This table holds calculated values of outward shift of the neighbours, gap between filled and empty levels, maximum shift of a host atom and defect formation energy for 17 point defects in crystals that contain zinc. The calculations used r2SCAN and were run in the unnamed code.

```
crystal        crystal structure                                                      defect  mean outward shift of neighbours (Å)  gap between filled and empty levels (eV)  max. shift of a host atom (Å)  defect formation energy (eV)
Zn2In2CdO6                   R3m                         In-on-Cd antisite, cell of 44 atoms                                 -0.09                                     0.000                            0.2                         -0.76
Zn3Hg2SeS4                   R3m  Se-on-S antisite (next to 1 Hg and 3 Zn), cell of 30 atoms                                  0.09                                     0.709                            0.1                          0.11
ZnCd2S3                     Imm2                         Cd-on-Zn antisite, cell of 30 atoms                                  0.17                                     1.762                            0.2                          0.35
ZnCd2Hg3Te3S3                 Cm           Te-on-Hg antisite (site 1 of 2), cell of 36 atoms                                  0.11                                     0.160                            0.3                          1.82
ZnHg2Te3                      Cm                  Zn vacancy (site 2 of 2), cell of 23 atoms                                 -0.13                                     0.000                            0.2                          2.11
Zn3CdAs8                    C222                  Zn vacancy (site 2 of 2), cell of 23 atoms                                  0.07                                     0.028                            0.1                          2.22
Mg2ZnO3                     P2/m           Zn-on-Mg antisite (site 3 of 3), cell of 48 atoms                                  0.03                                     3.083                            0.0                          2.86
Zn2Cd2SeS3                  P3m1                  S vacancy (next to 4 Cd), cell of 31 atoms                                 -0.37                                     1.575                            0.5                          3.00
ZnCd5S6                     P3m1                   S vacancy (site 4 of 6), cell of 47 atoms                                 -0.03                                     1.312                            0.8                          3.44
MgZnSeS                     P3m1        Se vacancy (next to 1 Mg and 3 Zn), cell of 47 atoms                                 -0.18                                     1.608                            0.8                          4.13
Zn2SeS                      P3m1                   S vacancy (site 2 of 2), cell of 31 atoms                                 -0.09                                     1.966                            0.7                          4.14
ScZn3AlO6                    R3m                   O vacancy (site 2 of 6), cell of 32 atoms                                 -0.21                                     2.958                            0.3                          4.18
MgZn3Se2S2                  P3m1         S vacancy (next to 3 Mg and 1 Zn), cell of 31 atoms                                 -0.24                                     1.916                            0.6                          4.39
Zn2BeTeSe2                  P3m1                         Zn-on-Te antisite, cell of 24 atoms                                  0.08                                     0.192                            0.2                          4.50
Zn2CdO3                   P6_3mc                  Zn vacancy (site 1 of 2), cell of 47 atoms                                  0.19                                     0.048                            0.2                          5.92
Mg2ZnCdO4                     Cm                                Zn vacancy, cell of 31 atoms                                  0.27                                     0.000                            0.5                          6.27
MgZnO2                      R-3m                  O vacancy (next to 6 Mg), cell of 31 atoms                                  0.02                                     0.750                            0.0                          7.30
```

The defect formation energy is highest for the O vacancy in MgZnO2 at 7.30 eV and lowest for the In-on-Cd antisite in Zn2In2CdO6 at -0.76 eV. The maximum shift of a host atom and the defect formation energy show no clear relation in this table. The 5 crystals that contain magnesium have a mean defect formation energy of 4.99 eV, the others one of 2.59 eV.

The pure elements serve as the source and sink of atoms for the defect energies, and the defects carry no charge.